# Crystals of space group P6/mmm: volume per atom, density and net spin moment per atom

Table entries give the volume per atom, density and net spin moment per atom for 10 crystals of space group P6/mmm. These values come from PBE calculations carried out in the unnamed plane-wave code. The mean atomic mass is determined by the formula and does not depend on the calculations.

```
crystal    volume per atom (Å³)  density (g/cm³)  mean atomic mass (u)  net moment per atom (μB)
FeSi                       13.0              5.3                 41.97                     0.585
CaNi5                      13.8              6.7                 55.59                     0.383
MgMn6Sn6                   17.7              7.7                 82.01                     1.084
ScMn6Sn6                   17.4              8.0                 83.60                     0.981
NbFe6Ge6                   13.6              8.1                 66.44                     0.910
LaCo5                      14.5              8.2                 72.26                     1.164
HoB2                       11.9              8.7                 62.18                     1.256
LuMn6Sn6                   17.6              8.8                 93.60                     0.988
LaDyRu6C4                  12.8             10.3                 79.66                     0.412
Ir6MoSi6                   14.8             12.3                109.06                     0.117
```

There is no discernible relation between the net spin moment per atom and the volume per atom in these data. The net spin moment per atom ranges from 0.117 μB for Ir6MoSi6 to 1.256 μB for HoB2.